# Computed values of transverse speed of sound, mean nearest-neighbour distance and shear modulus for crystals that contain magnesium

VASP 6.6.1 calculations with r2SCAN provided the transverse speed of sound, mean nearest-neighbour distance and shear modulus of the 11 crystals that contain magnesium in the table.

```
crystal	transverse speed of sound (km/s)	mean nearest-neighbour distance (Å)	shear modulus (GPa)
Mg2SiGeP4 (I-4)	3.72	2.3317	37
MgHgS2 (P-4m2)	1.88	2.4787	17
Mg3Hg2S5 (I-4m2)	2.03	2.4840	18
Sr3MgO4 (Pm-3m)	3.79	2.5067	66
Mg2TeS (Cm)	2.27	2.5371	16
MgS (rock salt)	4.67	2.5966	58
MgHgSn2As4 (I-4)	2.11	2.6226	25
MgCdS2 (P-3m1)	2.62	2.6632	30
Mg4SiGe (P4/mmm)	4.43	2.7438	51
LaMg2Ag (Heusler)	1.83	3.1319	17
KMgBi (P4/nmm)	1.79	3.2166	14
```

Of the crystals listed, KMgBi has the largest mean nearest-neighbour distance (3.2166 Å) and Mg2SiGeP4 the smallest (2.3317 Å). The values show no systematic dependence of the mean nearest-neighbour distance on the shear modulus.